Table of minimum direct gaps for crystals of three elements

This table holds calculated minimum direct gaps for 9 crystals of three elements. The method is HSE06@PBE, and the program is GPAW 26.7.0. Before these calculations, the structures had been relaxed with PBE+D3(BJ). The mean atomic mass is not a calculated result. It follows from the formula.

```
crystal	structure	mean atomic mass (u)	minimum direct gap (eV)
In2NCl	Pmn2_1	69.8	1.87
BNO2	Pmm2	14.2	2.45
BiSbTe3	P2/m	142.7	0.46
BiSeCl	Pnma	107.8	2.42
Mg2IBr3	P3m1	69.2	3.97
HgSbS3	P-1	83.7	1.68
BiSbTe3	Pmc2_1	142.7	0.71
LiH2N	Pccn	5.7	4.62
AlB5N6	P-62m	13.8	5.23
```

Crystals with a higher mean atomic mass mostly have a smaller minimum direct gap. Compare BiSeCl and In2NCl. The mean atomic mass of BiSeCl is higher, 107.8 u against 69.8 u, but its minimum direct gap is larger: 2.42 eV against 1.87 eV. The minimum direct gap ranges from 0.46 eV for BiSbTe3 (P2/m) up to 5.23 eV for AlB5N6. The mean atomic mass of In2NCl is 69.8 u, that of Mg2IBr3 69.2 u, close to each other. Yet the minimum direct gap is 1.87 eV for In2NCl and 3.97 eV for Mg2IBr3. The 3 crystals that contain antimony have a mean minimum direct gap of 0.95 eV. The others average 3.43 eV.